The following table contains formation energy and mean nearest-neighbour distance for 11 crystals that contain niobium. The values were calculated with VASP at the PBEsol level.

| crystal | structure | formation energy (eV/atom) | mean nearest-neighbour distance (Å) |
|---|---|---|---|
| Ba2ScNbO6 | Amm2 | -3.19 | 2.14 |
| NbGaPb2O6 | Amm2 | -1.96 | 2.04 |
| HfTiNbVN4 | P2/m | -1.56 | 2.15 |
| Hf2Nb3N5 | I4/mmm | -1.54 | 2.19 |
| Hf2Nb2N3 | R3m | -1.28 | 2.20 |
| TaNbN | P31m | -1.09 | 2.14 |
| Hf3Nb2S10 | I4/mmm | -1.01 | 2.62 |
| TaNbS5 | Cm | -0.65 | 2.27 |
| Nb3Te4 | P6_3/m | -0.50 | 2.78 |
| TaNb2W5C6 | Pm | -0.25 | 2.15 |
| NbV2W | Heusler | -0.01 | 2.67 |

Of all entries, the formation energy is highest for NbV2W (-0.01 eV/atom) and lowest for Ba2ScNbO6 (-3.19 eV/atom). Where the mean nearest-neighbour distance is larger, the formation energy is, as a rule, higher too. Against this trend, the formation energy of Hf3Nb2S10 (-1.01 eV/atom) is lower than that of TaNb2W5C6 (-0.25 eV/atom), even though the mean nearest-neighbour distance of Hf3Nb2S10 (2.62 Å) is larger than that of TaNb2W5C6 (2.15 Å).